Table of defect formation energy and gap between filled and empty levels for tellurium vacancies in crystals that contain selenium

This table holds 13 tellurium vacancies in crystals that contain selenium. For each one it gives the defect formation energy and gap between filled and empty levels, as calculated with rVV10 in VASP.

```
crystal,crystal structure,defect,defect formation energy (eV),gap between filled and empty levels (eV)
Ge4SnTe4Se,R3m,"Te vacancy (site 2 of 4), cell of 29 atoms",2.407,0.00
GeSb2Te3Se,R3m,"Te vacancy (next to 6 Sb), −1.5% biaxial strain in the (0001) plane, cell of 27 atoms",1.417,0.03
Ge3SnTeSe3,Pm,"Te vacancy, cell of 31 atoms",1.736,0.06
Mo2Te2SeS,Cm,"Te vacancy (site 1 of 4), cell of 23 atoms",2.350,0.07
WMo3Te4Se4,P3m1,"Te vacancy (site 3 of 4), cell of 35 atoms",2.049,0.08
Mo4Te5Se3,Cm,"Te vacancy (site 3 of 5), cell of 23 atoms",2.519,0.12
GeSb2Te2Se2,R3m,"Te vacancy (3-fold site), cell of 27 atoms",1.374,0.19
WMo3Te7Se,P3m1,"Te vacancy (site 1 of 7), cell of 35 atoms",1.847,0.22
Mo2Te3Se,P3m1,"Te vacancy (site 2 of 6), cell of 35 atoms",1.793,0.25
WTeSe,Cm,"Te vacancy (site 2 of 4), cell of 23 atoms",2.528,0.25
W2TeSe3,P-3m1,"Te vacancy, cell of 35 atoms",1.732,0.32
W4Te7Se,P3m1,"Te vacancy (site 6 of 7), cell of 35 atoms",2.384,0.37
Ge4Te2SeS,Pm,"Te vacancy (site 1 of 2), cell of 31 atoms",1.745,0.40
```

- The defect formation energy is highest for the Te vacancy in WTeSe (2.528 eV) and lowest for the Te vacancy in GeSb2Te2Se2 (1.374 eV).
- Knowing the defect formation energy of a crystal here does not tell us much about its gap between filled and empty levels.
- Of the crystals here, 5 contain germanium. For them the mean defect formation energy is 1.736 eV, against 2.150 eV for the others.
- The defect formation energy is almost equal for the Te vacancy in Mo2Te2SeS (2.350 eV) and the Te vacancy in W4Te7Se (2.384 eV). The gap between filled and empty levels is not: 0.07 eV for the Te vacancy in Mo2Te2SeS, 0.37 eV for the Te vacancy in W4Te7Se.

These are neutral defects. The energies are given for atoms exchanged with the pure elements.